Work function, mean nearest-neighbour distance and density of states near the Fermi level for a set of sheets that contain niobium

I calculated the work function, mean nearest-neighbour distance and density of states near the Fermi level of 9 sheets that contain niobium with PBE+D3(BJ) in GPAW, and the results are in the table below.

```
crystal           form  work function (eV)  mean nearest-neighbour distance (Å)  DOS within 0.2 eV of the Fermi level (states/eV per atom)
NbSbTe4       2 layers               4.360                                 2.87                                                        0.5
NbBiCl        3 layers               3.772                                 2.69                                                        0.6
TaNb2Se6      2 layers               5.093                                 2.56                                                        0.5
NbMoSe4   single layer               5.464                                 2.55                                                        0.7
Nb4FeSe8  single layer               5.399                                 2.50                                                        0.4
HfNbS4    single layer               5.373                                 2.49                                                        0.4
HfNb3S8   single layer               5.406                                 2.48                                                        0.4
NbS2          5 layers               6.106                                 2.47                                                        0.9
Nb2CS2        2 layers               5.615                                 2.33                                                        0.3
```

The work function and the mean nearest-neighbour distance mostly move in opposite directions here: when the work function is larger, the mean nearest-neighbour distance tends to be smaller. Compare NbMoSe4 and HfNbS4: the work function is larger for NbMoSe4 (5.464 eV, against 5.373 eV), but the mean nearest-neighbour distance is larger (2.55 Å, against 2.49 Å). The smallest mean nearest-neighbour distance belongs to Nb2CS2, at 2.33 Å. The largest belongs to NbSbTe4, at 2.87 Å.